Calculated elastic constant C44, elastic constant C12, maximum zone-centre phonon frequency without LO shift and Debye temperature for crystals that contain indium

The table below lists the elastic constant C44, elastic constant C12, maximum zone-centre phonon frequency without LO shift and Debye temperature of 17 crystals that contain indium, all calculated with MACE-MPA-0+D3(BJ) in MACE.

| crystal | C44 (GPa) | C12 (GPa) | max. phonon at Γ, no LO shift (cm⁻¹) | elastic Debye temperature (K) |
|---|---|---|---|---|
| AlInO3 (R-3c) | 86.6 | 246.0 | 694.8 | 465.17 |
| Al3InO6 (R3) | 106.2 | 160.9 | 713.3 | 742.55 |
| ScInO3 (R-3) | 73.2 | 141.8 | 610.5 | 516.29 |
| ScIn3O6 (R3) | 66.3 | 141.7 | 600.4 | 461.59 |
| YInO3 (R32) | 57.7 | 132.8 | 570.8 | 423.04 |
| LaIn2PO6 (P-3m1) | 50.1 | 130.2 | 567.4 | 358.78 |
| AlInCdO4 (R3m) | 24.2 | 110.8 | 653.1 | 367.62 |
| ScInN2 (R3m) | 35.0 | 106.7 | 563.3 | 389.79 |
| ScInN2 (P3m1) | 42.3 | 106.3 | 518.8 | 388.30 |
| Y2Sc4InN7 (I4mm) | 139.7 | 79.5 | 620.8 | 713.74 |
| Al2GaIn4P7 (R3m) | 29.8 | 58.1 | 444.1 | 341.90 |
| Ga4InP5 (R3m) | 33.0 | 54.4 | 376.4 | 357.79 |
| LiInS2 (R-3m) | 37.4 | 47.1 | 306.1 | 395.10 |
| Al2Ga2InSb5 (R3m) | 19.7 | 37.5 | 299.7 | 228.35 |
| In3AsP2 (I-4m2) | 36.4 | 36.6 | 323.0 | 254.43 |
| AlIn3Bi4 (P3m1) | 8.7 | 33.9 | 243.2 | 118.52 |
| InAgSe2 (P-4m2) | 13.4 | 29.7 | 197.7 | 135.99 |

The maximum zone-centre phonon frequency without LO shift is highest for Al3InO6, at 713.3 cm⁻¹, and lowest for InAgSe2, at 197.7 cm⁻¹. Crystals with a higher elastic constant C12 mostly have a higher maximum zone-centre phonon frequency without LO shift as well, although this is a tendency rather than a strict rule. A counterexample is found in LaIn2PO6 and Y2Sc4InN7: 130.2 GPa against 79.5 GPa in elastic constant C12, so LaIn2PO6 has the higher elastic constant C12, but 567.4 cm⁻¹ against 620.8 cm⁻¹ in maximum zone-centre phonon frequency without LO shift, so its maximum zone-centre phonon frequency without LO shift is lower. Split the table into the 7 crystals that contain oxygen and the rest. The mean maximum zone-centre phonon frequency without LO shift is 630.0 cm⁻¹ in the first group and 389.3 cm⁻¹ in the second.